Every value in the table below is a calculated one: VASP was used with LDA to obtain the minimum direct gap, ionisation energy and mean nearest-neighbour distance of 6 films with (001) faces.

| crystal | crystal structure | film | minimum direct gap (eV) | ionisation energy (eV) | mean nearest-neighbour distance (Å) |
|---|---|---|---|---|---|
| PbS(001) | rock salt | 5.9 Å | 1.5 | 4.6 | 2.646 |
| Mg4ZnO5(001) | Immm | 14.8 Å | 2.0 | 4.9 | 2.042 |
| ScTaO4(001) | P2/c | 7.6 Å | 2.9 | 6.8 | 1.915 |
| SiO2(001) | – | 9 Å, O at the surface | 3.7 | 8.1 | 1.586 |
| MgO(001) | – | 8 Å, O at the surface | 3.7 | 5.5 | 2.074 |
| MgF2(001) | rutile | 4.5 Å | 5.7 | 7.8 | 1.872 |

PbS(001) stands out with the largest mean nearest-neighbour distance in the table (2.646 Å), while the smallest mean nearest-neighbour distance belongs to SiO2(001) (1.586 Å). If you sort the table by ionisation energy, you will find that a higher ionisation energy generally means a smaller mean nearest-neighbour distance. MgO(001) and Mg4ZnO5(001) are an example that does not fit. Although the ionisation energy of MgO(001) is higher (5.5 eV, versus 4.9 eV for Mg4ZnO5(001)), its mean nearest-neighbour distance is larger (2.074 Å, versus 2.042 Å).